The following table collects calculated values of the bulk modulus, Debye temperature and Young's modulus for 8 crystals that contain niobium. Each value was obtained with PET-OMAD-S, as implemented in UPET 0.3.1.

```
crystal     structure  bulk modulus (GPa)  elastic Debye temperature (K)  Young's modulus (GPa)
Ta2NbN3           R32                 309                         586.02                  487.6
Ti2NbCN2         Amm2                 256                         768.49                  396.1
NbMo           P4/mmm                 197                         332.90                  165.7
Nb3W            Fm-3m                 176                         229.24                   97.1
Ta3Nb            Cmmm                 168                         161.98                   66.5
TiTa2NbSi4       Pmm2                 166                         382.85                  178.8
TaNb           P4/mmm                 161                         170.19                   63.4
Ta3Nb3Al2         R32                 154                         299.09                  151.2
```

The bulk modulus ranges from 154 GPa for Ta3Nb3Al2 to 309 GPa for Ta2NbN3. The table shows a tendency for the bulk modulus to grow as the Young's modulus grows. TiTa2NbSi4 and Nb3W run against this tendency. TiTa2NbSi4 has the higher Young's modulus (178.8 GPa against 97.1 GPa), yet its bulk modulus is lower (166 GPa against 176 GPa).